Included here are 18 crystals that contain mercury, each with its minimum optical phonon frequency, maximum zone-centre phonon frequency without LO shift and volume per atom. The calculations were carried out in SevenNet 0.13.0 at the SevenNet-0+D3(BJ) level.

| crystal | structure | min. optical phonon at Γ (cm⁻¹) | max. phonon at Γ, no LO shift (cm⁻¹) | volume per atom (Å³) |
|---|---|---|---|---|
| CdHg4Te5 | I-4m2 | 11 | 144 | 35.166 |
| HgCdTe2 | P-4m2 | 19 | 145 | 35.044 |
| ZnCdHgTe3 | P3m1 | 20 | 166 | 32.488 |
| Hg4TeSe3 | P3m1 | 10 | 167 | 30.978 |
| HgSnSe2 | R3m | −36 | 200 | 29.395 |
| CdHg2Se3 | P3m1 | 17 | 179 | 29.322 |
| Zn5Hg2Te6S | R3m | 11 | 271 | 28.653 |
| Zn2CdHgTe2Se2 | Cmm2 | 29 | 183 | 28.559 |
| CdHg4S5 | I-4m2 | 15 | 269 | 25.897 |
| In2HgS4 | I-4 | 48 | 306 | 25.490 |
| ZnHg2Se3 | C2 | 30 | 219 | 24.620 |
| Mg2HgSeS2 | Imm2 | 47 | 327 | 24.554 |
| K2HgF4 | I4/mmm | −63 | 396 | 19.904 |
| Cu2HgGeS4 | I-42m | 41 | 355 | 19.657 |
| Zn2HgO3 | R3 | 39 | 518 | 13.880 |
| ZrTa2HgO8 | Cm | 28 | 916 | 13.437 |
| Li2HgGeO4 | C222_1 | 22 | 685 | 12.776 |
| Mg4ZnHgO6 | P-3m1 | −46 | 607 | 10.250 |

Crystals with a higher maximum zone-centre phonon frequency without LO shift generally have a smaller volume per atom, although the pattern is not without exceptions. The trend does not hold for Zn5Hg2Te6S and ZnHg2Se3. Although Zn5Hg2Te6S has the higher maximum zone-centre phonon frequency without LO shift of the two (271 cm⁻¹ versus 219 cm⁻¹), its volume per atom of 28.653 Å³ is larger than that of ZnHg2Se3 (24.620 Å³). A further case is ZrTa2HgO8, whose maximum zone-centre phonon frequency without LO shift (916 cm⁻¹) is higher than that of Mg4ZnHgO6 (607 cm⁻¹) but whose volume per atom (13.437 Å³) is larger than that of Mg4ZnHgO6 (10.250 Å³). Averaged over the 4 entries that contain oxygen, the volume per atom is 12.586 Å³, compared with 27.838 Å³ for the rest.

In the phonon frequency table, a negative entry stands for an imaginary frequency. Such a frequency means that the structure is unstable in the form given.